# Crystals that contain oxygen and their band gaps

In this section we compare 8 crystals that contain oxygen. With PBEsol in FLEUR MaX-R8.1, we calculate their band gaps, which the table lists. The column for mean atomic mass needs no calculation, since the formula alone determines it.

| crystal | structure | band gap (eV) | mean atomic mass (u) |
|---|---|---|---|
| LaLuO3 | Pnma | 4.1 | 72.38 |
| Al3NO3 | R-3m | 4.1 | 20.42 |
| HfZnO3 | R3c | 3.5 | 58.37 |
| La3YSc4O12 | Im-3m | 2.6 | 43.87 |
| MgZnO2 | Cmmm | 2.0 | 30.42 |
| TiSnO3 | cubic perovskite | 1.0 | 42.91 |
| CuBiSeO | P4/nmm | 0.3 | 91.87 |
| SrMoO3 | I4/mcm | 0.0 | 46.31 |

For this set of crystals, knowing the band gap tells us little about the mean atomic mass.